**Table of density, mean nearest-neighbour distance and formation energy for crystals that contain thorium**

The table below holds the density, mean nearest-neighbour distance and formation energy of 9 crystals that contain thorium. All values were calculated with PET-MAD-S 1.6 in UPET.

```
crystal,structure,density (g/cm³),mean nearest-neighbour distance (Å),formation energy (eV/atom)
ThCu2Pb2,P4/nmm,11.5,2.767,-0.08
Th2Cu,I4/mcm,11.4,3.014,-0.16
ThCu2Sn2,P4/nmm,9.5,2.712,-0.36
ThCu2Ge2,P4/nmm,9.6,2.574,-0.50
ThCu2Si2,P4/nmm,8.4,2.535,-0.54
ThWB4,Cmmm,11.4,2.042,-0.61
ThGe2,Cmcm,8.9,2.840,-0.66
ThPt2B2C,I4/mmm,13.9,1.942,-0.75
ThNa2F6,P-62m,5.6,2.261,-3.87
```

Of the crystals listed, Th2Cu has the largest mean nearest-neighbour distance, at 3.014 Å, and ThPt2B2C the smallest mean nearest-neighbour distance, at 1.942 Å. On the whole, the mean nearest-neighbour distance rises with the formation energy, though not in every case. The tendency does not hold for ThCu2Ge2 and ThGe2: the formation energy of ThCu2Ge2 is higher (-0.50 eV/atom against -0.66 eV/atom), but its mean nearest-neighbour distance, 2.574 Å, is smaller than that of ThGe2, 2.840 Å. In the series ThCu2Si2 2.535 Å, ThCu2Ge2 2.574 Å, ThCu2Sn2 2.712 Å, ThCu2Pb2 2.767 Å, one element descends its group and the mean nearest-neighbour distance grows steadily.